The values of mean nearest-neighbour distance and minimum optical phonon frequency shown here for 20 crystals that contain oxygen come from MACE-MPA-0 calculations carried out in MACE 0.3.16.

| crystal | structure | mean nearest-neighbour distance (Å) | min. optical phonon at Γ (cm⁻¹) |
|---|---|---|---|
| AlRuO3 | cubic perovskite | 1.981 | -334.1 |
| AlCuO2 | P4mm | 1.916 | -262.4 |
| BaTiO3 | cubic perovskite | 2.183 | -234.1 |
| Ba2ZnGeO5 | Pmm2 | 2.069 | -225.7 |
| SrCaTiSnO6 | Pmmm | 2.139 | -192.3 |
| BaTi3O6 | P4/mmm | 2.109 | -186.3 |
| Sr2ZrHfO6 | Fm-3m | 2.248 | -171.4 |
| Sr2PtWO6 | I4/m | 2.117 | -126.3 |
| Ba2HfPbO6 | Fm-3m | 2.279 | -92.6 |
| BaSrNb2O6 | Fm-3m | 2.228 | -51.1 |
| BaNb2PbO6 | Fm-3m | 2.241 | 21.3 |
| Ca2YNbO6 | Cc | 2.090 | 24.4 |
| MgZn2GeO4 | P3m1 | 2.009 | 26.9 |
| MgGe2SnO7 | C2 | 1.820 | 29.4 |
| BaNb2PbO6 | P4mm | 2.226 | 34.7 |
| MgZnPt6O8 | Pm-3 | 2.114 | 39.7 |
| LuHf2NbO8 | Cmm2 | 2.047 | 52.9 |
| AlFeBi2O6 | Amm2 | 1.909 | 61.7 |
| YHO2 | Pmn2_1 | 1.492 | 112.0 |
| LuYO3 | R3c | 2.201 | 123.5 |

The mean nearest-neighbour distance ranges from 1.492 Å for YHO2 up to 2.279 Å for Ba2HfPbO6. There is no clear trend linking the mean nearest-neighbour distance to the minimum optical phonon frequency in this set. BaTiO3 and LuYO3 have almost the same mean nearest-neighbour distance (2.183 Å and 2.201 Å), but their minimum optical phonon frequency differs clearly: -234.1 cm⁻¹ against 123.5 cm⁻¹. In the table below, any negative phonon frequency should be read as an imaginary one. Such a mode shows that the structure is not stable as it stands.